For 17 crystals of three elements, we calculated the density of states near the Fermi level and maximum atomic spin moment with r2SCAN, using Quantum ESPRESSO. The results are collected in the table below. Before these calculations, the structures had been relaxed with PBEsol.

| crystal | DOS within 0.2 eV of the Fermi level (states/eV per atom) | max. spin moment of an atom (μB) |
|---|---|---|
| TiMnHg2 (P4/mmm) | 0.512 | 4.211 |
| Mn2CoO3 (P-3m1) | 0.719 | 4.060 |
| Mn3NiP (P4/mmm) | 0.514 | 3.910 |
| MnFeNi6 (P4/mmm) | 0.491 | 3.677 |
| MnFe6Pt (P4/mmm) | 0.626 | 3.551 |
| Mn3NiN (P4/mmm) | 0.699 | 3.311 |
| Fe2NiPt (P4/mmm) | 0.585 | 3.203 |
| Fe6NiPd (P4/mmm) | 0.634 | 3.123 |
| TaCrN2 (P4/mmm) | 0.361 | 2.801 |
| FeMoB2 (Pmc2_1) | 0.467 | 2.327 |
| CrFeB2 (Pmc2_1) | 0.323 | 2.164 |
| Co2NiAg (P4/mmm) | 0.980 | 2.071 |
| CoNiSi (half-Heusler) | 1.290 | 1.754 |
| BaFeO3 (P6_3/mmc) | 0.293 | 1.733 |
| FeNiB2 (Amm2) | 0.291 | 1.720 |
| LaCo2P2 (I4/mmm) | 0.590 | 0.641 |
| AlNi6Cu (P4/mmm) | 0.821 | 0.574 |

For these crystals, knowing the density of states near the Fermi level tells you little about the maximum atomic spin moment. For the 4 entries that contain cobalt, the density of states near the Fermi level averages 0.895 states/eV per atom. The remaining entries average 0.509 states/eV per atom. The density of states near the Fermi level ranges from 0.291 states/eV per atom for FeNiB2 to 1.290 states/eV per atom for CoNiSi. The density of states near the Fermi level barely separates Fe2NiPt and LaCo2P2, at 0.585 states/eV per atom and 0.590 states/eV per atom. The maximum atomic spin moment does: 3.203 μB against 0.641 μB.